For 17 films with (0001) faces, we calculated the ionisation energy and band gap with HSE06@PBE, using GPAW. The results are collected in the table below. The geometries used throughout were relaxed beforehand with PBEsol, a different method from the one used for the properties.

```
crystal,crystal structure,film,ionisation energy (eV),band gap (eV)
SiO2(0001),P3_221,16.3 Å,9.8,5.76
Al2O3(0001),R-3c,4.3 Å,6.9,5.05
Sr3GaN3(0001),P6_3/m,13.4 Å,4.2,1.58
YIn3O6(0001),–,"10 Å, Y at the surface",4.9,3.31
CaZn2Sb2(0001),–,"8 Å, Zn at the surface",5.4,0.90
YOF(0001),R-3m,18.8 Å,7.6,6.38
In2S3(0001),R-3c,5.9 Å,6.5,2.28
Sr3AlN3(0001),P6_3/m,13.3 Å,4.2,1.55
Sn3N4(0001),P6_3/m,3.4 Å,6.9,2.24
Bi2O3(0001),R-3c,4.6 Å,5.3,2.86
Si(0001),P6_3/mmc,"9.5 Å, H-capped",4.9,1.49
Si2SeO3(0001),–,"7 Å, Se at the surface",7.2,3.53
Lu2O3(0001),P-3m1,5.6 Å,7.9,5.48
Lu2S3(0001),R-3c,6.0 Å,5.4,2.80
CaCd2Sb2(0001),–,"8 Å, Cd at the surface",4.4,1.44
Ga3NO3(0001),P6_3/m,7.8 Å,6.3,2.06
SiSn(0001),P6_3/mmc,"20.7 Å, H-capped",4.7,0.95
```

On the whole, the ionisation energy rises with the band gap. One departure concerns Sr3GaN3(0001) and CaZn2Sb2(0001). With 1.58 eV, Sr3GaN3(0001) has a larger band gap than CaZn2Sb2(0001) with 0.90 eV, but its ionisation energy is lower: 4.2 eV compared with 5.4 eV. A second exception is YIn3O6(0001), which has a larger band gap than Ga3NO3(0001) (3.31 eV against 2.06 eV), yet its ionisation energy is lower than that of Ga3NO3(0001) (4.9 eV against 6.3 eV). The band gap is largest for YOF(0001) (6.38 eV) and smallest for CaZn2Sb2(0001) (0.90 eV). Averaged over the 8 crystals that contain oxygen, the band gap is 4.30 eV. For the remaining crystals it is 1.69 eV.